The following table contains calculated degree of spin polarisation near the Fermi level and net spin moment per atom for 9 crystals that contain oxygen. The calculations used LDA as implemented in GPAW 26.7.0. The crystal structures were relaxed beforehand with rev-vdW-DF2, a different method from the one used for these values. Values of the mean atomic mass were not calculated but follow from the composition stated in the formula. Some of the crystals considered exist only on paper, and calculations of this type do not show whether all of them can be produced.

| crystal | degree of spin polarisation (%) | mean atomic mass (u) | net moment per atom (μB) |
|---|---|---|---|
| Co2SeI2O (Pmm2) | 51.79 | 78 | 0.30 |
| Ni2Ge2O5 (P-3m1) | 26.17 | 38 | 0.24 |
| Cr2SeI2O (Pmm2) | 96.98 | 75 | 1.00 |
| V2Ge2O5 (P-3m1) | 58.37 | 36 | 0.26 |
| FeClO (Pmmn) | 45.70 | 36 | 1.22 |
| CdFeO2 (P4/mmm) | 63.76 | 50 | 0.79 |
| TiAlSb2O6 (Pmm2) | 42.43 | 41 | 0.06 |
| Mn2Ge2O5 (P-3m1) | 68.20 | 37 | 0.63 |
| FeCuO4 (Amm2) | 20.58 | 31 | 0.08 |

Cr2SeI2O has the highest degree of spin polarisation near the Fermi level in the table, 96.98 %. The lowest value, 20.58 %, belongs to FeCuO4. A higher degree of spin polarisation near the Fermi level tends to accompany a larger net spin moment per atom, though not in every case. Mn2Ge2O5 and FeClO are one exception. Mn2Ge2O5 has the higher degree of spin polarisation near the Fermi level of the two, 68.20 % compared with 45.70 %, while its net spin moment per atom, 0.63 μB, is smaller than that of FeClO, 1.22 μB.